**Computed mean nearest-neighbour distance and minimum direct gap for selected films with (11-20) faces**

For this exercise, the mean nearest-neighbour distance and minimum direct gap of 10 films with (11-20) faces were calculated with PBEsol, using the unnamed code, and collected in the table below.

| crystal | crystal structure | film | mean nearest-neighbour distance (Å) | minimum direct gap (eV) |
|---|---|---|---|---|
| NaAuSe(11-20) | P6_3/mmc | 4.4 Å | 2.56 | 0.483 |
| MgGeN2(11-20) | P3m1 | 16.0 Å | 1.86 | 0.591 |
| Al2In2P3N(11-20) | P3m1 | 9.6 Å | 2.26 | 0.844 |
| CdPb3Te4(11-20) | R-3m | 9.0 Å | 2.96 | 0.920 |
| GaBSb2(11-20) | R3m | 4.0 Å | 2.30 | 1.078 |
| Cd5TeSeS3(11-20) | R3m | 8.5 Å | 2.52 | 1.404 |
| Ga5AsP4(11-20) | R3m | 7.8 Å | 2.34 | 1.514 |
| Zn7Al7Sb2P5S7(11-20) | – | 13 Å, Sb at the surface | 2.31 | 1.649 |
| Hf2CN4(11-20) | P-3m1 | 7.0 Å | 1.69 | 2.120 |
| ZnSe(11-20) | wurtzite | 6.0 Å | 2.39 | 2.319 |

In this set, the mean nearest-neighbour distance ranged from 1.69 Å for Hf2CN4(11-20) to 2.96 Å for CdPb3Te4(11-20). Comparing the columns for mean nearest-neighbour distance and minimum direct gap revealed no clear tendency in either direction. With a mean nearest-neighbour distance of 2.56 Å, NaAuSe(11-20) was close to Cd5TeSeS3(11-20) at 2.52 Å. Their minimum direct gaps, however, were clearly apart, at 0.483 eV and 1.404 eV.